The following table contains calculated values of distance to the site's neighbours, density of states near the Fermi level and change in volume per atom for 7 point defects in crystals that contain nitrogen. The calculations were carried out in VASP with r2SCAN.

| crystal | crystal structure | defect | mean distance to neighbours (Å) | DOS within 0.4 eV of the Fermi level (states/eV per atom) | change in volume (%) |
|---|---|---|---|---|---|
| WN | WC type | Mg-doped, cell of 36 atoms | 2.20 | 0.451 | -0.34 |
| HfTi2CN2 | Immm | 25% Bi | 2.41 | 0.366 | 11.58 |
| TaMoN2 | P6_3/mmc | 25% O | 2.33 | 0.258 | 1.83 |
| Ti8CN7 | Cmmm | 14.3% P | 2.28 | 0.412 | 7.70 |
| HfTi3N2 | Amm2 | 8.33% Sn | 2.38 | 0.482 | 2.32 |
| ZrV2CN2 | P3m1 | 12.5% S | 2.44 | 0.446 | 5.56 |
| Hf4CN3 | C2/m | 6.25% Zr | 2.31 | 0.256 | 0.32 |

No clear relation between distance to the site's neighbours and density of states near the Fermi level can be seen in this table. The highest density of states near the Fermi level in the table is found for HfTi3N2 with 8.33% Sn (0.482 states/eV per atom), and the lowest density of states near the Fermi level for Hf4CN3 with 6.25% Zr (0.256 states/eV per atom).